For 12 crystals that contain titanium, the table gives the mean nearest-neighbour distance and formation energy obtained from PBE calculations in the unnamed code.

| crystal | mean nearest-neighbour distance (Å) | formation energy (eV/atom) |
|---|---|---|
| Ti2AlCuO6 (R3) | 1.909 | -2.54 |
| Zr2TiPb3O9 (Amm2) | 2.072 | -2.41 |
| ZrTi2Pb3O9 (P-3m1) | 2.106 | -2.33 |
| TiRuPb2O6 (P4/mmm) | 2.135 | -1.60 |
| HfTi5N6 (P-31m) | 2.168 | -1.44 |
| TiCo2RuSi8 (Pmm2) | 2.321 | -0.35 |
| TiCoPt3Si10 (R3m) | 2.426 | -0.38 |
| TiNbSi4 (Amm2) | 2.520 | -0.49 |
| Ti4Fe3Co (Im-3m) | 2.564 | -0.42 |
| TiNbSi2 (Pmmm) | 2.604 | -0.44 |
| ZrHfTi2W8 (P3m1) | 2.789 | -0.03 |
| Zr3TiAl3Si (Pm) | 2.837 | -0.45 |

- At -0.03 eV/atom, the formation energy of ZrHfTi2W8 is the highest in the set. That of Ti2AlCuO6, -2.54 eV/atom, is the lowest.
- In general, a larger mean nearest-neighbour distance goes with a higher formation energy in this table.
- The tendency does not hold for Zr3TiAl3Si and TiCo2RuSi8. Of the two, Zr3TiAl3Si has the larger mean nearest-neighbour distance (2.837 Å against 2.321 Å), while its formation energy is lower: -0.45 eV/atom against -0.35 eV/atom.